This table contains calculated values of net spin moments per atom for 10 crystals of space group I4/mmm. The calculations used r2SCAN and were carried out in the unnamed code. The geometries are those obtained from an earlier relaxation with PBE. The mean atomic mass is not a calculated result. It follows directly from the chemical formula.

```
crystal     mean atomic mass (u)  net moment per atom (μB)
BaMnBiSb                  130.75                       0.0
BaMnBiAs                  119.04                       0.0
BaMnSb2                   108.95                       0.0
SrMnBiAs                  106.61                       0.0
Ni2Pt                     104.16                       0.6
PrNi2Sb2                  100.36                       0.5
CaMnBiAs                   94.73                       0.0
GdPd2P2                    86.41                       1.4
Fe2Ni                      56.79                       2.1
Fe14CoNiN4                 47.77                       2.0
```

On the whole, net spin moment per atom decreases as mean atomic mass increases. Entries with a higher mean atomic mass mostly show a smaller net spin moment per atom. Ni2Pt and CaMnBiAs deviate from this tendency. Ni2Pt has the higher mean atomic mass of the two (104.16 u against 94.73 u), yet its net spin moment per atom is larger than that of CaMnBiAs (0.6 μB against 0.0 μB). Splitting the table into the 5 crystals that contain manganese and the remainder gives mean net spin moments per atom of 0.0 μB and 1.3 μB, respectively.